Table of shear modulus, formation energy and transverse speed of sound for crystals that contain molybdenum

Each row gives the shear modulus, formation energy and transverse speed of sound of one of 7 crystals that contain molybdenum, as calculated with PET-OMAD-S in UPET.

```
crystal,structure,shear modulus (GPa),formation energy (eV/atom),transverse speed of sound (km/s)
PtMo,Pmma,141.7,-0.3557,2.95
RuMoGe2,P2_1,94.9,-0.2488,3.12
WMoN2,Amm2,119.1,-0.4282,3.05
LiTa2Mo,Heusler,55.7,0.1844,2.13
MoSn2,P6_222,69.9,0.0998,2.69
ZnAlRe2Mo2,Cm,83.4,-0.0307,2.58
TaW6Mo,P2/m,106.5,-0.0275,2.43
```

The highest transverse speed of sound in the table belongs to RuMoGe2 (3.12 km/s), the lowest to LiTa2Mo (2.13 km/s). Crystals with a higher formation energy mostly have a lower transverse speed of sound. RuMoGe2 goes against this: its formation energy is higher than that of PtMo (-0.2488 eV/atom against -0.3557 eV/atom), yet its transverse speed of sound is higher (3.12 km/s against 2.95 km/s).